# Computed densities of states near the Fermi level for a set of crystals that contain silicon

For 11 crystals that contain silicon, the table reports densities of states near the Fermi level as obtained from calculations with r2SCAN+rVV10. These calculations were carried out in VASP. Before these calculations, all structures had been relaxed with PBE. The mean atomic mass is not a calculated result. It follows directly from the chemical formula.

```
crystal       structure  mean atomic mass (u)  DOS within 0.2 eV of the Fermi level (states/eV per atom)
Si2C              P-3m1                    23                                                       0.19
MoSi3C4            P3m1                    29                                                       0.16
MgSi2GeP4           I-4                    35                                                       0.19
MnSi              P2_13                    42                                                       0.31
NiSi               Pnma                    43                                                       0.24
CoRuSi4            R-3m                    45                                                       0.31
LaNiSi2            Cmcm                    63                                                       0.41
IrRuSi4            R-3m                    68                                                       0.52
Nb2Si      antifluorite                    71                                                       0.65
ZrTaSiC             R3m                    78                                                       0.60
NiPtSiGe           P4mm                    89                                                       0.26
```

Crystals with a higher mean atomic mass tend to have a higher density of states near the Fermi level. The trend does not hold for NiPtSiGe relative to LaNiSi2. The mean atomic mass is higher for NiPtSiGe (89 u) than for LaNiSi2 (63 u). The density of states near the Fermi level of NiPtSiGe (0.26 states/eV per atom) is nonetheless lower than that of LaNiSi2 (0.41 states/eV per atom). Nb2Si shows the highest density of states near the Fermi level in the table, with 0.65 states/eV per atom. MoSi3C4 lies at the other end, with 0.16 states/eV per atom.

Whether every crystal listed here can be synthesised is not settled by such calculations. Some are known only from theory.